## Crystals that contain iodine: transverse speed of sound, mean nearest-neighbour distance and minimum optical phonon frequency

Calculations with r2SCAN in the unnamed code supplied the transverse speed of sound, mean nearest-neighbour distance and minimum optical phonon frequency shown for the 8 crystals that contain iodine in this table.

| crystal | structure | transverse speed of sound (km/s) | mean nearest-neighbour distance (Å) | min. optical phonon at Γ (cm⁻¹) |
|---|---|---|---|---|
| FePI | Pmn2_1 | 3.167 | 2.376 | 104 |
| FeAsI | Pmn2_1 | 2.947 | 2.441 | 104 |
| FeSbI | Pmn2_1 | 2.729 | 2.553 | 97 |
| LaSc2S4I | P4/mmm | 2.212 | 2.611 | 14 |
| Cs2GePbI6 | Fm-3m | 1.443 | 3.262 | -29 |
| CsRbPb2I6 | Pmn2_1 | 1.110 | 3.324 | 17 |
| K2ICl | P4/mmm | 1.741 | 3.382 | 37 |
| RbPbI3 | cubic perovskite | 1.288 | 3.430 | -29 |

The highest transverse speed of sound in the set belongs to FePI (3.167 km/s), and the lowest belongs to CsRbPb2I6 (1.110 km/s). As a rule, though with exceptions, a crystal whose mean nearest-neighbour distance is larger has a lower transverse speed of sound. Compare K2ICl with Cs2GePbI6. The former has the larger mean nearest-neighbour distance, 3.382 Å against 3.262 Å, but its transverse speed of sound is higher, 1.741 km/s against 1.443 km/s. Where the table gives a negative phonon frequency, that frequency is in fact imaginary, so the crystal is not stable in the structure shown.